### Distance to the site's neighbours and density of states near the Fermi level for point defects in crystals that contain bismuth

For 9 point defects in crystals that contain bismuth, the distance to the site's neighbours and density of states near the Fermi level were calculated with PBEsol in the unnamed code. The values are given below.

| crystal | crystal structure | defect | mean distance to neighbours (Å) | DOS within 0.4 eV of the Fermi level (states/eV per atom) |
|---|---|---|---|---|
| Bi2TeO2 | I4/mmm | Se-doped, cell of 25 atoms | 3.68 | 0.075 |
| AgPtBi2 | P-3m1 | Si-doped, cell of 36 atoms | 2.54 | 0.373 |
| Ag4SnBi | F-43m | In-doped, cell of 24 atoms | 3.27 | 0.310 |
| Th5Bi3 | P6_3/mcm | 8.33% Sn | 3.40 | 1.205 |
| In5Bi2P3 | I-4m2 | 10% Si | 2.49 | 0.142 |
| In2Ni6BiSb | Pmm2 | 8.33% Mn | 2.62 | 0.652 |
| Li4Ag2PbBi | R3m | Al-doped, cell of 32 atoms | 2.86 | 0.178 |
| Sc2BiP | P6_3/mmc | Sb-doped, cell of 32 atoms | 2.97 | 0.600 |
| Al2Ni12BiSb | Fmm2 | Zn-doped, cell of 32 atoms | 2.55 | 0.838 |

Se-doped Bi2TeO2 has the largest distance to the site's neighbours (3.68 Å) and In5Bi2P3 with 10% Si the smallest distance to the site's neighbours (2.49 Å). In this set, the distance to the site's neighbours and the density of states near the Fermi level appear unrelated. Similar distance to the site's neighbours, different density of states near the Fermi level: Si-doped AgPtBi2 has 2.54 Å and 0.373 states/eV per atom, Zn-doped Al2Ni12BiSb has 2.55 Å and 0.838 states/eV per atom.